## Density, lattice parameter a and formation energy of crystals of space group P4/nmm that contain lead

For 17 crystals of space group P4/nmm that contain lead, the density, lattice parameter a and formation energy given below were calculated with PBEsol using VASP. The column for mean atomic mass reflects the formula alone, not the calculations.

```
crystal	density (g/cm³)	a (Å)	formation energy (eV/atom)	mean atomic mass (u)
KPbSb	5.4	5.314	-0.247	122.7
NaPbSb	5.9	5.036	-0.132	117.3
BaMg2Pb2	6.7	4.936	-0.424	120.1
LaAgPb2	10.3	4.674	-0.392	165.3
CaMnPb	6.7	4.495	-0.051	100.7
NaAlPb	5.5	4.459	-0.036	85.7
CaHf2Pb2	9.8	4.459	0.189	162.3
YPt2PbP	12.0	4.443	-0.648	143.4
CaZr2Pb2	7.6	4.440	0.048	127.4
CaTi2Pb2	7.3	4.438	0.146	110.0
ZrPdPb2	11.6	4.406	-0.299	153.0
ZrCuPb2	11.2	4.317	-0.073	142.3
Pb2SeS	8.0	4.245	-0.536	131.4
CaTa2Pb2	11.1	4.166	0.622	163.3
MnAlPb	8.8	4.132	0.136	96.4
NiPdPb	12.2	3.978	-0.034	124.1
AgPb	11.3	3.425	0.055	157.5
```

Density and lattice parameter a tend to move in opposite directions, a higher density mostly going with a smaller lattice parameter a. Although the density of YPt2PbP is higher than that of MnAlPb (12.0 g/cm³ against 8.8 g/cm³), its lattice parameter a is larger (4.443 Å against 4.132 Å).

The tendency likewise fails for LaAgPb2 and CaTi2Pb2, since LaAgPb2 combines the higher density, 10.3 g/cm³ against 7.3 g/cm³, with a larger lattice parameter a, 4.674 Å against 4.438 Å. KPbSb has the largest lattice parameter a in the table, at 5.314 Å, and AgPb the smallest, at 3.425 Å. The density of ZrCuPb2 (11.2 g/cm³) is close to that of AgPb (11.3 g/cm³), while the lattice parameter a is 4.317 Å and 3.425 Å respectively. Along CaTi2Pb2 4.438 Å, CaZr2Pb2 4.440 Å, CaHf2Pb2 4.459 Å, with one element descending its group, the lattice parameter a grows at every step.